# Table of computed transverse speed of sound, lattice parameter c and effective electron mass for crystals of space group P312 that contain oxygen

For 6 crystals of space group P312 that contain oxygen, the table reports the transverse speed of sound, lattice parameter c and effective electron mass. All entries come from r2SCAN calculations that we run in VASP.

| crystal | transverse speed of sound (km/s) | c (Å) | electron mass (mₑ) |
|---|---|---|---|
| PbSbAsO6 | 2.827 | 5.4563 | 0.4 |
| GaBiTeO6 | 3.084 | 5.0060 | 0.5 |
| TaPbAsO6 | 2.558 | 5.3232 | 0.6 |
| GaBiSO6 | 3.394 | 4.9189 | 0.7 |
| GaWBiO6 | 2.845 | 4.9568 | 0.7 |
| GaBiSeO6 | 3.224 | 4.9784 | 0.8 |

The highest transverse speed of sound belongs to GaBiSO6 (3.394 km/s) and the lowest transverse speed of sound to TaPbAsO6 (2.558 km/s). The lattice parameter c and the transverse speed of sound run in opposite directions: where the lattice parameter c is larger, the transverse speed of sound is usually lower. One exception is PbSbAsO6: its lattice parameter c is larger than that of TaPbAsO6 (5.4563 Å against 5.3232 Å), yet its transverse speed of sound is higher (2.827 km/s against 2.558 km/s). Along the series GaBiSO6 3.394 km/s, GaBiSeO6 3.224 km/s, GaBiTeO6 3.084 km/s, only one element changes, moving down a group, and the transverse speed of sound falls at each step.